Using CP2K and PBE, we obtained the degree of spin polarisation near the Fermi level and net spin moment per atom of 7 crystals that contain tellurium, listed in the table that follows. The mean atomic mass listed alongside is simply derived from each formula.

<table>
<tr><th>crystal</th><th>structure</th><th>degree of spin polarisation (%)</th><th>mean atomic mass (u)</th><th>net moment per atom (μB)</th></tr>
<tr><td>Zn2CrTe3</td><td>Imm2</td><td>100.0</td><td>94</td><td>0.667</td></tr>
<tr><td>FeTe</td><td>NiAs type</td><td>44.1</td><td>92</td><td>1.103</td></tr>
<tr><td>Cr2Te3</td><td>R-3</td><td>77.6</td><td>97</td><td>1.217</td></tr>
<tr><td>Cr3Te4</td><td>C2/m</td><td>97.3</td><td>95</td><td>1.429</td></tr>
<tr><td>CaMn3Te4</td><td>P-3m1</td><td>41.5</td><td>89</td><td>1.658</td></tr>
<tr><td>Mn3CoTe4</td><td>P-3m1</td><td>13.3</td><td>92</td><td>1.714</td></tr>
<tr><td>Mn2TeSe</td><td>P-6m2</td><td>10.3</td><td>79</td><td>2.193</td></tr>
</table>

The net spin moment per atom ranges from 0.667 μB for Zn2CrTe3 to 2.193 μB for Mn2TeSe. As a rule, though not a strict one, the degree of spin polarisation near the Fermi level decreases as the net spin moment per atom increases. The trend does not hold for Cr3Te4 and FeTe. Although the net spin moment per atom of Cr3Te4 is larger (1.429 μB versus 1.103 μB), its degree of spin polarisation near the Fermi level (97.3 %) is higher than that of FeTe (44.1 %). The 3 crystals that contain manganese have a mean net spin moment per atom of 1.855 μB, compared with 1.104 μB for the rest.